I used VASP with r2SCAN to calculate the maximum atomic spin moments for 8 crystals that contain oxygen. The table gives the values I obtained. All structures were taken from an earlier relaxation with PBE+U. The mean atomic mass in the table is not a result of my calculations. It follows directly from the formula of each crystal.

| crystal | structure | mean atomic mass (u) | max. spin moment of an atom (μB) |
|---|---|---|---|
| SrCo2P2O8 | P-1 | 30 | 2.7 |
| LiCoMoO4 | P4_122 | 32 | 2.5 |
| KMn4O5F | P-4m2 | 33 | 4.0 |
| MnCo3O6 | Cmmm | 33 | 3.8 |
| Fe9Ni3O16 | Pmm2 | 33 | 4.1 |
| CsVSe2O8 | P321 | 39 | 1.8 |
| K2Cr2In2O7 | P-3m1 | 40 | 2.8 |
| HfCr2O5 | C2/c | 45 | 2.9 |

As far as this table shows, the mean atomic mass does not follow the maximum atomic spin moment in any obvious way. I found the largest maximum atomic spin moment for Fe9Ni3O16, at 4.1 μB, while the smallest belongs to CsVSe2O8, at 1.8 μB.